## Films with (110) faces: mean nearest-neighbour distance and surface energy

I ran 12 films with (110) faces through UPET at the PET-MAD-S 1.6 level. The table gives their mean nearest-neighbour distance and surface energy.

```
crystal       crystal structure    film  mean nearest-neighbour distance (Å)  surface energy (J/m²)
CsCl(110)             rock salt   7.3 Å                               3.4146                    0.2
PbS(110)              rock salt  10.6 Å                               2.8581                    0.5
CdTe(110)           zinc blende  11.5 Å                               2.7977                    0.3
LiIn2Ru(110)            Heusler   9.1 Å                               2.7478                    1.0
ZnTe(110)           zinc blende   4.4 Å                               2.5707                    0.3
Li2GaPd(110)              F-43m  10.6 Å                               2.5440                    1.0
HfTiSe4(110)           I4_1/amd   6.2 Å                               2.4768                    0.3
ZrN(110)              rock salt   9.7 Å                               2.2330                    2.8
TaC(110)            zinc blende   8.5 Å                               2.0452                    2.5
YVO4(110)              I4_1/amd  10.1 Å                               1.7998                    0.9
ZnBeO2(110)               I-42d   7.5 Å                               1.6740                    1.3
BN(110)             zinc blende   3.8 Å                               1.4804                    3.2
```

BN(110) has the smallest mean nearest-neighbour distance here, 1.4804 Å. At the other end is CsCl(110), with 3.4146 Å. There is a rough inverse trend. A larger mean nearest-neighbour distance mostly comes with a lower surface energy. HfTiSe4(110) and LiIn2Ru(110) are a counterexample. With 2.7478 Å against 2.4768 Å, LiIn2Ru(110) has the larger mean nearest-neighbour distance. But its surface energy is higher: 1.0 J/m², against 0.3 J/m² for HfTiSe4(110). There is a further exception in PbS(110) and ZnTe(110). PbS(110) has the larger mean nearest-neighbour distance (2.8581 Å against 2.5707 Å), but its surface energy of 0.5 J/m² is higher than the 0.3 J/m² of ZnTe(110).